The table lists the mean nearest-neighbour distance and density of 12 crystals of space group Pmm2, calculated with AM05 in VASP 6.6.1.

| crystal | mean nearest-neighbour distance (Å) | density (g/cm³) |
|---|---|---|
| TaNbN2 | 2.2050 | 11.826 |
| BaPbPBr | 2.8965 | 4.258 |
| Cd4TeSe3 | 2.6712 | 5.624 |
| CoNiSiGe | 2.3516 | 7.735 |
| TaMoN2 | 2.1822 | 12.366 |
| InAgTeSe | 2.6605 | 5.861 |
| ZrHfSn2O8 | 1.9770 | 4.294 |
| Ge7Sn | 2.4932 | 5.291 |
| Si5Ge3 | 2.3840 | 3.518 |
| AlGaAsN | 2.0919 | 4.807 |
| GeSnPbC | 2.3601 | 7.253 |
| Ba2ZrTiSe6 | 2.7037 | 5.465 |

No clear relation between the density and the mean nearest-neighbour distance appeared in this table. The 3 crystals that contain nitrogen had a mean density of 9.666 g/cm³. The others had a mean of 5.478 g/cm³.